### Density and mean nearest-neighbour distance of crystals that contain tungsten

The values in this table were calculated, not taken from elsewhere: density and mean nearest-neighbour distance for 12 crystals that contain tungsten, from r2SCAN runs in GPAW. The mean atomic mass was not a result of the calculations but followed from the formula.

| crystal | mean atomic mass (u) | density (g/cm³) | mean nearest-neighbour distance (Å) |
|---|---|---|---|
| TaW (R-3m) | 182 | 17.37 | 2.8343 |
| TaW4Mo3 (Cmmm) | 151 | 15.53 | 2.7339 |
| Al5W3 (Pmmm) | 86 | 9.44 | 2.6694 |
| WMoC2 (R-3m) | 76 | 12.14 | 2.1753 |
| TiWSi2 (Pmc2_1) | 72 | 8.34 | 2.4822 |
| WO2 (P2_1/c) | 72 | 12.03 | 2.0234 |
| W3Mo5N8 (P-3m1) | 71 | 11.82 | 2.1527 |
| WS3 (P4/ncc) | 70 | 4.62 | 2.2017 |
| Ti2WSi3Ge3 (C2) | 65 | 7.36 | 2.5843 |
| Ti2WMoSi4 (Pmm2) | 61 | 6.91 | 2.5722 |
| BaSrCaWO6 (I-4) | 54 | 6.28 | 2.1141 |
| TiWO4 (Pmn2_1) | 49 | 7.57 | 1.9386 |

Of all the crystals in the table, TaW came out with the highest density, 17.37 g/cm³, while WS3 came out with the lowest density, 4.62 g/cm³. There was a general tendency for a higher density to go with a higher mean atomic mass. This did not hold for TiWO4 compared with WS3. With a higher density of 7.57 g/cm³ against 4.62 g/cm³, TiWO4 still had a lower mean atomic mass, 49 u against 70 u. WS3 came out less dense than TiWO4 even though its atoms were heavier. This was because they took up more room, 25.2 Å³ per atom against 10.8 Å³, and density is the mean atomic mass divided by the volume per atom. I found a further exception in WO2 compared with Al5W3. The density of WO2 was higher (12.03 g/cm³ vs. 9.44 g/cm³), but the mean atomic mass of WO2 was lower (72 u vs. 86 u). Although the atoms of Al5W3 were heavier on average, its density was lower than that of WO2. The volume per atom explained this: 15.1 Å³ for Al5W3 compared with 9.9 Å³ for WO2. Since density is mass over that volume, the extra room outweighed the heavier atoms.